## Computed density, mean nearest-neighbour distance and formation energy for crystals of space group P2_1/m

The table lists the density, mean nearest-neighbour distance and formation energy of 12 crystals of space group P2_1/m, all calculated with PBE in VASP. Densities here may be slightly too low, since PBE usually gives volumes slightly larger than measured.

| crystal | density (g/cm³) | mean nearest-neighbour distance (Å) | formation energy (eV/atom) |
|---|---|---|---|
| KH2N | 1.639 | 1.4727 | −0.35 |
| Al6S7 | 2.650 | 2.4021 | −0.81 |
| Si2GeP4 | 2.661 | 2.2716 | 0.13 |
| RbPH2O4 | 2.702 | 1.4632 | −1.85 |
| GeSn2P4 | 3.656 | 2.4519 | 0.24 |
| MgSnO2 | 4.276 | 2.0539 | −1.83 |
| NbMoS3 | 5.456 | 2.4291 | −0.92 |
| Zr2CoP | 6.772 | 2.4882 | −0.96 |
| HfTi2N3 | 8.445 | 2.1359 | −1.73 |
| NiPdGe2 | 8.478 | 2.4219 | −0.36 |
| Ti2TaNbMo4 | 9.520 | 2.7197 | −0.07 |
| Zr2NiPt | 9.965 | 2.7208 | −0.77 |

The mean nearest-neighbour distance and the density tend to rise together: crystals with a larger mean nearest-neighbour distance mostly show a higher density. With a mean nearest-neighbour distance of 2.4519 Å, GeSn2P4 exceeds HfTi2N3 (2.1359 Å) in this respect, yet the density of GeSn2P4, 3.656 g/cm³, is lower than that of HfTi2N3, 8.445 g/cm³. Among these crystals, Zr2NiPt has the largest mean nearest-neighbour distance, at 2.7208 Å, while RbPH2O4 has the smallest, at 1.4632 Å. Nearly equal in mean nearest-neighbour distance, at 2.4519 Å and 2.4219 Å, GeSn2P4 and NiPdGe2 still differ clearly in density, at 3.656 g/cm³ and 8.478 g/cm³.